## Distance to the site's neighbours and change in volume per atom across a set of point defects in crystals that contain palladium

Below are distance to the site's neighbours and change in volume per atom for 16 point defects in crystals that contain palladium. Every value is a calculated result. The calculations used EAM and were run in LAMMPS 22 Jul 2025.

| crystal | crystal structure | defect | mean distance to neighbours (Å) | change in volume (%) |
|---|---|---|---|---|
| Ni2Pd | Immm | 25% Pt | 2.632 | 3.58 |
| PdPt | P4/mmm | 6.25% Pb, −0.5% biaxial strain in the (001) plane | 2.877 | 2.04 |
| Fe3Ni4Pd4Pt | Pm | 25% Ag | 2.694 | 1.56 |
| Fe3Co5Pd2 | P3m1 | 11.1% Cu | 2.599 | 0.20 |
| FeCoNiPd | Pmmm | 12.5% Cu | 2.609 | 0.19 |
| FeCo3Pd2 | P3m1 | 25% Cu | 2.664 | 0.18 |
| Co5Pd | P-6m2 | 5% Fe | 2.575 | 0.06 |
| TaPd3 | I4/mmm | Pt-doped, cell of 36 atoms | 2.810 | 0.03 |
| FePd | R-3m | Ni-doped, cell of 32 atoms | 2.660 | -0.03 |
| AuPd | R-3m | 25% Ag, +0.8% biaxial strain in the (0001) plane | 2.821 | -0.31 |
| NiAgAuPd | Cm | 11.1% Cu | 2.744 | -0.41 |
| MgAuPd6 | P4/mmm | Ni-doped, cell of 32 atoms | 2.737 | -0.56 |
| Co4Pd3 | C2/m | 11.1% Cu | 2.638 | -1.12 |
| Ti2PdPt9 | P4/mmm | Co-doped, cell of 24 atoms | 2.751 | -1.23 |
| PdPt4 | C2/m | 8.33% Ni, +0.5% biaxial strain in the (001) plane | 2.719 | -1.53 |
| Ni5Pd3 | Pm | 16.7% Co | 2.625 | -2.25 |

Of all crystals in the table, Ni2Pd with 25% Pt has the largest change in volume per atom, with 3.58 %. Ni5Pd3 with 16.7% Co has the smallest, with -2.25 %. In this table, the distance to the site's neighbours and the change in volume per atom show no clear relation.